For 14 crystals of space group Pm that contain iridium, we calculated the lattice parameter b and longitudinal speed of sound. The calculations used SevenNet-0 and were carried out in SevenNet.

```
crystal        b (Å)  longitudinal speed of sound (km/s)
Ni3IrSi4      3.2172                                 5.5
NiPtIr2Ge4    3.7171                                 3.8
Ni2PdIrGe4    3.5152                                 4.2
PtIrSiGe      3.6768                                 3.7
Pd3IrSi3Ge    3.3889                                 4.0
Al5CoCuIrRu2  3.0013                                 5.4
Ti2Al5CoCuIr  2.8497                                 5.4
Al4NiPtIr2    4.0716                                 4.4
Al5CoCuPt2Ir  2.9603                                 4.1
PdPt2IrSi4    3.5706                                 3.9
Ni3IrSi3Ge    3.2854                                 5.1
Co3IrSi3Ge    3.0230                                 5.6
Pt3IrSi3Ge    3.6474                                 3.9
Ni4Pt3IrSi8   3.4804                                 4.5
```

Of all the crystals here, Al4NiPtIr2 has the largest lattice parameter b, at 4.0716 Å. Ti2Al5CoCuIr has the smallest, at 2.8497 Å. Crystals with a larger lattice parameter b tend to have a lower longitudinal speed of sound.

Al4NiPtIr2 and PdPt2IrSi4 go against this tendency. Al4NiPtIr2 has the larger lattice parameter b, 4.0716 Å against 3.5706 Å. Yet its longitudinal speed of sound is higher, 4.4 km/s against 3.9 km/s. Take Al5CoCuIrRu2 and Al5CoCuPt2Ir. Their lattice parameter b is almost equal, at 3.0013 Å and 2.9603 Å. Yet the longitudinal speed of sound is 5.4 km/s for one and 4.1 km/s for the other. The series Ni3IrSi3Ge 3.2854 Å, Pd3IrSi3Ge 3.3889 Å, Pt3IrSi3Ge 3.6474 Å swaps one element for the next one down its group. Each swap raises the lattice parameter b. The mean lattice parameter b comes to 2.9586 Å for the 4 crystals that contain cobalt. It comes to 3.5571 Å for all the others.